All band gap, lattice parameter c, mean nearest-neighbour distance and formation energy values for the 10 crystals of space group P31m that contain arsenic below were calculated in GPAW at the PBEsol level.

\begin{tabular}{lrrrr}
\hline
crystal & band gap (eV) & c (Å) & mean nearest-neighbour distance (Å) & formation energy (eV/atom) \\
\hline
Ca6As3Br2Cl & 1.724 & 7.4346 & 2.851 & -1.59 \\
Al6AsP2N3 & 0.000 & 5.8271 & 2.037 & -0.62 \\
Al6As2PN3 & 0.000 & 5.8836 & 2.045 & -0.56 \\
Sr3Zn6Sb3As2P & 0.000 & 7.3956 & 2.663 & -0.54 \\
Al6SbAs3P2 & 1.563 & 6.5923 & 2.429 & -0.41 \\
Ga5InAs6 & 0.169 & 6.6809 & 2.474 & -0.28 \\
Al3Ga2BAs6 & 0.608 & 6.4376 & 2.296 & -0.26 \\
Al6Sb3As2P & 0.323 & 6.8403 & 2.481 & -0.25 \\
Ga5SbAs6 & 0.000 & 6.6158 & 2.482 & -0.13 \\
Al3GaB2As6 & 0.538 & 6.3296 & 2.235 & -0.13 \\
\hline
\end{tabular}

The mean nearest-neighbour distance and the lattice parameter c tend to rise together: where the mean nearest-neighbour distance is larger, the lattice parameter c is mostly larger too. The tendency does not hold for every pair. Ga5SbAs6 has the larger mean nearest-neighbour distance (2.482 Å against 2.474 Å for Ga5InAs6), yet its lattice parameter c of 6.6158 Å is smaller than that of Ga5InAs6, at 6.6809 Å. At one end of the range stands Ca6As3Br2Cl, whose mean nearest-neighbour distance of 2.851 Å is the largest in the table, and at the other end Al6AsP2N3, with 2.037 Å.

The calculations do not establish that each of these crystals can be made, and some of them have so far existed only on paper.